Volume per atom, band gap and density of crystals of space group Amm2

For 8 crystals of space group Amm2, the table gives volume per atom, band gap and density as calculated with PBE+D4 in CP2K 2026.2.

| crystal | volume per atom (Å³) | band gap (eV) | density (g/cm³) |
|---|---|---|---|
| Ga3PN2 | 14.3 | 0.00 | 5.20 |
| Ga2In4Sb3As3 | 24.4 | 0.00 | 6.75 |
| AlBAs2 | 20.2 | 0.00 | 3.86 |
| Al3GaSb2As2 | 25.9 | 0.50 | 4.36 |
| MgZn2CdO4 | 13.8 | 0.72 | 4.98 |
| Al3GaAs3P | 22.2 | 1.36 | 3.80 |
| Zn3CdS4 | 22.1 | 1.76 | 4.11 |
| AlBN2 | 11.1 | 2.36 | 2.46 |

The density hardly differs between AlBAs2 (3.86 g/cm³) and Al3GaAs3P (3.80 g/cm³), while the band gap does (0.00 eV against 1.36 eV). As a rule, where the density is higher, the band gap is smaller. One exception is MgZn2CdO4. Its density is higher than that of AlBAs2, 4.98 g/cm³ against 3.86 g/cm³, but its band gap is larger, 0.72 eV against 0.00 eV.